Calculated Fermi velocity and bulk modulus of crystals that contain platinum

For 6 crystals that contain platinum, the Fermi velocity and bulk modulus were calculated in SIESTA 5.4.2 at the PBE level and are listed in the table.

```json
[
  {"crystal": "InPt3", "structure": "Cu3Au type", "mean Fermi velocity (×10⁵ m/s)": 3.72, "bulk modulus (GPa)": 189},
  {"crystal": "HfPt", "structure": "CsCl type", "mean Fermi velocity (×10⁵ m/s)": 6.08, "bulk modulus (GPa)": 186},
  {"crystal": "AlPt3", "structure": "Cu3Au type", "mean Fermi velocity (×10⁵ m/s)": 3.77, "bulk modulus (GPa)": 226},
  {"crystal": "Au3Pt", "structure": "Cu3Au type", "mean Fermi velocity (×10⁵ m/s)": 6.51, "bulk modulus (GPa)": 146},
  {"crystal": "GaPt3", "structure": "Cu3Au type", "mean Fermi velocity (×10⁵ m/s)": 3.39, "bulk modulus (GPa)": 205},
  {"crystal": "CoPtSi", "structure": "half-Heusler", "mean Fermi velocity (×10⁵ m/s)": 5.22, "bulk modulus (GPa)": 199}
]
```

The highest Fermi velocity in the table belongs to Au3Pt (6.51 ×10⁵ m/s), the lowest to GaPt3 (3.39 ×10⁵ m/s). Crystals with a higher bulk modulus mostly have a lower Fermi velocity.

An exception appears with AlPt3, whose bulk modulus of 226 GPa exceeds that of InPt3 (189 GPa). Its Fermi velocity, 3.77 ×10⁵ m/s, is nevertheless higher than that of InPt3, 3.72 ×10⁵ m/s. The Fermi velocity follows no single direction down the group: AlPt3 3.77 ×10⁵ m/s, GaPt3 3.39 ×10⁵ m/s, InPt3 3.72 ×10⁵ m/s. InPt3 and HfPt are almost equal in bulk modulus, 189 GPa and 186 GPa, while the Fermi velocity is 3.72 ×10⁵ m/s for InPt3 and 6.08 ×10⁵ m/s for HfPt.